Worked example with point defects in crystals that contain titanium and their defect formation energy and outward shift of the neighbours

For this exercise we took 11 point defects in crystals that contain titanium and calculated their defect formation energy and outward shift of the neighbours with PBEsol, using VASP. The results are in the table.

| crystal | crystal structure | defect | defect formation energy (eV) | mean outward shift of neighbours (Å) |
|---|---|---|---|---|
| BaTiO3 | Amm2 | Ti vacancy, cell of 29 atoms | 14.525 | 0.20 |
| SrTiO3 | cubic perovskite | Sr-on-Ti antisite, cell of 40 atoms | 10.426 | 0.16 |
| Sr3TiNb2O9 | P-3m1 | Nb vacancy, cell of 29 atoms | 6.246 | 0.11 |
| TiMnO3 | R3c | Ti vacancy, cell of 39 atoms | 5.339 | 0.22 |
| TiPtSn | half-Heusler | Pt-on-Ti antisite, cell of 24 atoms | 3.373 | 0.05 |
| Ti3Co3Si2Ge | P-62m | Ti vacancy, cell of 26 atoms | 3.177 | −0.11 |
| Ti4AlGeC2 | P-6m2 | Al-on-Ti antisite (site 1 of 2), cell of 32 atoms | 1.814 | 0.02 |
| Zr2Ti3N5 | C2/m | Zr-on-Ti antisite (site 1 of 2), cell of 30 atoms | 0.141 | 0.06 |
| Ti2ZnPd | P4/mmm | Zn-on-Ti antisite, +2% biaxial strain in the (001) plane, cell of 32 atoms | 0.084 | −0.02 |
| Ti4As3 | I-43d | Ti vacancy, cell of 27 atoms | −0.075 | −0.03 |
| ZrHfTiN3 | P2/m | Hf-on-Zr antisite, cell of 24 atoms | −0.108 | −0.03 |

The defect formation energy and the outward shift of the neighbours tended to move together. Crystals whose defect formation energy was higher mostly had an outward shift of the neighbours that was larger. Not all crystals followed this. Compared with the Zn-on-Ti antisite in Ti2ZnPd, the Ti vacancy in Ti3Co3Si2Ge had a higher defect formation energy, 3.177 eV against 0.084 eV, and still a smaller outward shift of the neighbours, −0.11 Å against −0.02 Å. Among the crystals, 4 contain oxygen. Their mean outward shift of the neighbours was 0.17 Å, while the others had a mean outward shift of the neighbours of −0.01 Å.

We kept every defect neutral, and we calculated the defect energies for atoms exchanged with the pure elements.